The elastic constant C44 and transverse speed of sound given here for 7 crystals that contain tantalum come from PBE calculations in VASP. The mean atomic mass is taken from the formula, not from any calculation.

```
crystal             C44 (GPa)  mean atomic mass (u)  transverse speed of sound (km/s)
TaMnAlCo (F-43m)       123.45                  80.5                             3.473
Cs2TaCl6 (Fm-3m)         5.13                  73.3                             1.091
Ta4C3N (Pm-3m)         153.73                  96.7                             3.776
TiTaAl5Co (P4/mmm)      93.27                  52.8                             3.698
TaMo3C4 (Pm-3m)        132.99                  64.6                             4.120
Ta2OsMo (Heusler)      112.53                 162.0                             2.857
Ba2ZrTaO6 (P4/mmm)      76.89                  64.3                             3.512
```

The elastic constant C44 mostly follows the transverse speed of sound, being higher in crystals whose transverse speed of sound is higher. TiTaAl5Co is an exception: its transverse speed of sound is higher than that of TaMnAlCo (3.698 km/s against 3.473 km/s), yet its elastic constant C44 is lower (93.27 GPa against 123.45 GPa). The highest elastic constant C44 belongs to Ta4C3N (153.73 GPa), the lowest elastic constant C44 to Cs2TaCl6 (5.13 GPa).